Listed below are the minimum direct gap and effective hole mass of 8 single layers, as calculated with LDA in FLEUR MaX-R8.1. The crystal structures had previously been relaxed with PBE+D3(BJ).

| crystal | minimum direct gap (eV) | hole mass (mₑ) |
|---|---|---|
| HfSeS | 1.455 | 0.19 |
| SnSe2 | 0.987 | 0.35 |
| SnS2 | 1.661 | 0.44 |
| WSe2 | 1.661 | 0.45 |
| WSeS | 1.799 | 0.47 |
| MoSeS | 1.676 | 0.67 |
| CdI2 | 2.496 | 0.69 |
| ZrNCl | 2.074 | 3.57 |

- In most cases, the effective hole mass is larger where the minimum direct gap is larger.
- One deviation is seen for HfSeS compared with SnSe2: the minimum direct gap is larger for HfSeS (1.455 eV) than for SnSe2 (0.987 eV), whereas the effective hole mass of HfSeS (0.19 mₑ) is smaller than that of SnSe2 (0.35 mₑ).
- Values of the minimum direct gap range from 0.987 eV for SnSe2 to 2.496 eV for CdI2.
- A mean minimum direct gap of 1.516 eV is obtained for the 5 crystals that contain selenium, and one of 2.077 eV for the rest.